## Calculated values of effective electron mass and minimum direct gap across crystals that contain magnesium

The table below lists the calculated effective electron mass and minimum direct gap of 9 crystals that contain magnesium. All values were obtained with RPBE in SIESTA 5.4.2. The calculations start from structures that had already been relaxed with PBEsol.

```
crystal,structure,electron mass (mₑ),minimum direct gap (eV)
MgCd3Se3S,R3m,0.1,1.277
Mg4Cd4Te7Se,P3m1,0.1,1.512
MgZn3CdS5,R3m,0.2,2.120
MgGaInO4,R3m,0.3,2.404
Mg3AlInO6,R3m,0.4,2.911
MgSnO3,R-3,0.3,3.051
Mg2HfTiO6,I4mm,0.5,3.099
Mg4ZnO5,Immm,0.3,3.777
LaMg2TaO6,R-3,1.6,4.446
```

Crystals with a larger effective electron mass tend to have a larger minimum direct gap as well. Compare Mg3AlInO6 with Mg4ZnO5. The effective electron mass is larger for Mg3AlInO6 (0.4 mₑ against 0.3 mₑ), but the minimum direct gap of Mg3AlInO6 is smaller (2.911 eV against 3.777 eV). Averaged over the 3 crystals that contain cadmium, the effective electron mass is 0.1 mₑ, compared with 0.6 mₑ for the remaining ones.